Density of states near the Fermi level and defect formation energy for a set of gallium vacancies

For 8 gallium vacancies, density of states near the Fermi level and defect formation energy were calculated with PBEsol using VASP. The results are given below.

```
crystal     crystal structure                                      defect  DOS within 0.4 eV of the Fermi level (states/eV per atom)  defect formation energy (eV)
Al4Ga                    C2/m                Ga vacancy, cell of 34 atoms                                                       0.40                          0.65
Ca2GaSn                  Amm2                Ga vacancy, cell of 27 atoms                                                       0.44                          1.38
Ga2InB2Sb5                R3m  Ga vacancy (site 2 of 2), cell of 29 atoms                                                       0.24                          0.88
Ti2GaC               P6_3/mmc                Ga vacancy, cell of 31 atoms                                                       0.47                          2.89
AlGaMo6                  Pm-3                Ga vacancy, cell of 31 atoms                                                       0.47                          3.77
YGa2                   P6/mmm                Ga vacancy, cell of 23 atoms                                                       0.56                          0.76
Ga5Sb4As                  R3m  Ga vacancy (site 5 of 5), cell of 29 atoms                                                       0.23                          2.08
GaInAsN                   R3m                Ga vacancy, cell of 27 atoms                                                       0.17                          2.43
```

The density of states near the Fermi level ranges from 0.17 states/eV per atom for the Ga vacancy in GaInAsN to 0.56 states/eV per atom for the Ga vacancy in YGa2. Sorting the entries by defect formation energy does not produce any clear trend in density of states near the Fermi level. Conditions: neutral defects, energies relative to the pure elements as the source and sink of atoms.